Calculations with LDA in CP2K 2026.2 give the effective hole mass and band gap shown here. The set holds 7 sheets that contain gallium.

\begin{tabular}{lrrr}
\hline
crystal & form & hole mass (mₑ) & band gap (eV) \\
\hline
GaSbSe3 & single layer & 0.34 & 0.360 \\
GaInSe2 & 4 layers & 1.38 & 0.545 \\
GaB3AsN3 & single layer & 0.26 & 0.564 \\
Ga2SeS & 4 layers & 3.71 & 1.034 \\
Ga3P2N & single layer & 0.61 & 1.148 \\
Ga4Se3S & 2 layers & 2.41 & 1.586 \\
GaS & 3 layers & 4.76 & 1.724 \\
\hline
\end{tabular}

Of all the crystals here, GaS has the largest band gap. Its value is 1.724 eV. The smallest band gap is that of GaSbSe3, 0.360 eV. As a rule, a larger effective hole mass goes with a larger band gap. Some crystals may not follow it. One exception is GaSbSe3 compared with GaB3AsN3. The effective hole mass of GaSbSe3 is larger (0.34 mₑ against 0.26 mₑ). Its band gap, 0.360 eV, is still smaller than the 0.564 eV of GaB3AsN3. Of the crystals listed, 3 contain sulfur. On average their band gap is 1.448 eV, against 0.654 eV for the rest.